The table below lists the work function and surface energy of 7 films with (001) faces, calculated with PBEsol in GPAW 26.7.0.

```
crystal,crystal structure,film,work function (eV),surface energy (J/m²)
TaC(001),rock salt,4.4 Å,3.35,2.02
LuN(001),rock salt,9.4 Å,3.13,1.32
HfPdSi(001),Pnma,3.8 Å,3.68,2.43
Al4Co3(001),C2/m,4.5 Å,4.28,1.89
TaNb4N5(001),I4/m,6.5 Å,3.29,1.74
Y5Ru2(001),C2/c,3.6 Å,2.87,1.26
CrMoSi2(001),P2_1,9.4 Å,4.21,2.49
```

In most cases, the crystals whose surface energy is higher are also those whose work function is larger. One exception is HfPdSi(001), whose surface energy of 2.43 J/m² is higher than the 1.89 J/m² of Al4Co3(001), whilst its work function, 3.68 eV, is smaller than 4.28 eV. The largest work function in the table belongs to Al4Co3(001) and the smallest work function to Y5Ru2(001).